**Effective hole mass and mean nearest-neighbour distance of crystals of four elements**

I calculated the effective hole mass and mean nearest-neighbour distance of 12 crystals of four elements with r2SCAN, using GPAW 26.7.0, and collect the results in the table below.

```
crystal             hole mass (mₑ)  mean nearest-neighbour distance (Å)
Al2InSbAs2 (Imm2)            0.180                                 2.54
GeSn2Te2Se (P3m1)            0.223                                 2.90
CaGaGeH (P3m1)               0.268                                 2.09
TlPbI2Br (Pmmm)              0.369                                 3.26
Al4SeC2S (I-4)               0.465                                 2.08
ZnPbSeS (Pmm2)               0.541                                 2.52
CaZn6CdS8 (P-42m)            0.558                                 2.38
CaTiAl2O6 (P4/mmm)           0.656                                 1.95
Li2ScAsS4 (C2/m)             0.722                                 2.58
CaTiAl2O6 (R32)              1.029                                 1.89
BaHfAl2O6 (P4/mmm)           2.102                                 2.00
Ge2SnS2O4 (P1)               2.450                                 1.88
```

The mean nearest-neighbour distance ranges from 1.88 Å for Ge2SnS2O4 to 3.26 Å for TlPbI2Br. I observe a general tendency for the mean nearest-neighbour distance to be smaller in crystals whose effective hole mass is larger, with some exceptions. An exception is Li2ScAsS4: its effective hole mass of 0.722 mₑ is larger than that of CaGaGeH (0.268 mₑ), but its mean nearest-neighbour distance is larger, 2.58 Å compared with 2.09 Å.